# Crystals that contain tellurium, calculated mean nearest-neighbour distance, density and band gap

Below are calculated values of the mean nearest-neighbour distance, density and band gap for 13 crystals that contain tellurium. The method throughout was HISS, run in the unnamed plane-wave code. Unlike the other columns, the mean atomic mass is not a computed quantity but follows from the formula.

| crystal | mean nearest-neighbour distance (Å) | mean atomic mass (u) | density (g/cm³) | band gap (eV) |
|---|---|---|---|---|
| Ga2CuAgTe2Se2 (C2) | 2.51 | 91 | 5.8 | 1.7 |
| PdTeSe (P3m1) | 2.59 | 104 | 7.9 | 0.0 |
| In2Ag2TeSe3 (C2) | 2.63 | 101 | 5.7 | 1.4 |
| TiTe (WC type) | 2.76 | 88 | 7.1 | 0.0 |
| MgTe (zinc blende) | 2.79 | 76 | 3.8 | 3.7 |
| Mg4TeSe3 (Pm-3m) | 2.80 | 58 | 4.4 | 2.4 |
| MgHgTe2 (P-4m2) | 2.80 | 120 | 5.9 | 1.7 |
| HgTe (zinc blende) | 2.82 | 164 | 7.9 | 0.2 |
| GaInTe2 (I4/mcm) | 2.82 | 110 | 6.0 | 0.3 |
| HfTe (WC type) | 2.88 | 153 | 11.0 | 0.0 |
| Pb2TeS (Pmmm) | 3.04 | 144 | 7.9 | 0.7 |
| Pb6Te3Se2S (Pmm2) | 3.05 | 151 | 8.0 | 0.9 |
| YTe (WC type) | 3.11 | 108 | 6.1 | 0.0 |

The 3 crystals that contain magnesium have a mean band gap of 2.6 eV, against 0.5 eV for the others. On the whole, crystals with a higher density have a smaller band gap. The tendency is not without exceptions. Compare Pb6Te3Se2S and YTe. Although Pb6Te3Se2S has the higher density (8.0 g/cm³, with 6.1 g/cm³ for YTe), its band gap is larger, at 0.9 eV against 0.0 eV.